## Calculated maximum zone-centre phonon frequency without LO shift, volume per atom, minimum optical phonon frequency and formation energy of crystals of three elements

Below are 9 crystals of three elements with their maximum zone-centre phonon frequency without LO shift, volume per atom, minimum optical phonon frequency and formation energy, as calculated using SevenNet with SevenNet-l3i5.

| crystal | structure | max. phonon at Γ, no LO shift (cm⁻¹) | volume per atom (Å³) | min. optical phonon at Γ (cm⁻¹) | formation energy (eV/atom) |
|---|---|---|---|---|---|
| SiSnC2 | P6_3mc | 863 | 13.23 | 78.9 | 0.41 |
| FeCoNi | P2/m | 250 | 11.34 | 75.0 | −0.04 |
| MnRu5Sn6 | C2/m | 233 | 19.77 | 41.7 | −0.13 |
| Mn4SeS3 | P3m1 | 279 | 23.41 | 38.1 | −0.49 |
| In8SbN7 | Cm | 507 | 18.06 | 29.9 | 0.18 |
| Cu3SeS2 | P-6m2 | 348 | 18.09 | −33.0 | −0.17 |
| Y6ZnAg | P-6m2 | 150 | 27.35 | −79.6 | −0.05 |
| KSnF3 | cubic perovskite | 154 | 20.87 | −112.5 | −2.47 |
| Hf2Ti3O10 | R-3m | 649 | 10.03 | −130.7 | −3.04 |

Of all entries, SiSnC2 has the highest formation energy at 0.41 eV/atom, while Hf2Ti3O10 has the lowest at −3.04 eV/atom. Minimum optical phonon frequency and formation energy tend to rise together here, with some exceptions. Compare Mn4SeS3 with Y6ZnAg. The minimum optical phonon frequency of Mn4SeS3 is higher (38.1 cm⁻¹ against −79.6 cm⁻¹), yet its formation energy (−0.49 eV/atom) is lower than that of Y6ZnAg (−0.05 eV/atom). MnRu5Sn6 and In8SbN7 form a further exception. MnRu5Sn6 has the higher minimum optical phonon frequency (41.7 cm⁻¹ against 29.9 cm⁻¹), yet its formation energy (−0.13 eV/atom) is lower than that of In8SbN7 (0.18 eV/atom).

Reading the table: phonon frequencies listed as negative are imaginary frequencies. Where one appears, the structure is not stable in this form.